# Results for crystals of two elements: band gaps

For 17 crystals of two elements, I calculated the band gaps with HSE06@PBE, using GPAW. The values are collected below. These values refer to structures relaxed beforehand with LDA. The mean atomic mass follows from the formula alone and was not calculated.

```
crystal,structure,mean atomic mass (u),band gap (eV)
MoSn2,P6_222,111,0.694
Rb2Te,P6_3/mmc,100,2.504
Ga2Se3,Cc,75,1.976
HfO2,P4_2/nmc,70,6.451
SnC,P6_3mc,65,1.771
SnS2,I-42d,61,2.580
GaP,R-3m,50,1.429
SnO2,rutile,50,3.008
SnO2,I4_1/amd,50,3.512
GaN,wurtzite,42,3.402
Na2O,Pn-3m,21,2.042
AlN,zinc blende,20,4.648
Al2O3,R-3,20,8.037
SiC,P6_3mc,20,3.216
Si3N4,P31c,20,6.188
SiO2,Ima2,20,7.491
SiO2,P4_12_12,20,7.569
```

Of the crystals listed, Al2O3 has the largest band gap, at 8.037 eV, while MoSn2 has the smallest, at 0.694 eV. On the whole, the mean atomic mass runs against the band gap: where the band gap is larger, the mean atomic mass is usually lower. This does not hold for HfO2 and Na2O. Although the band gap of HfO2 is larger (6.451 eV compared with 2.042 eV), its mean atomic mass is higher (70 u compared with 21 u). Rb2Te and GaP do not follow the tendency either. For Rb2Te the band gap is larger (2.504 eV, as opposed to 1.429 eV for GaP), whereas its mean atomic mass is higher, 100 u compared with 50 u.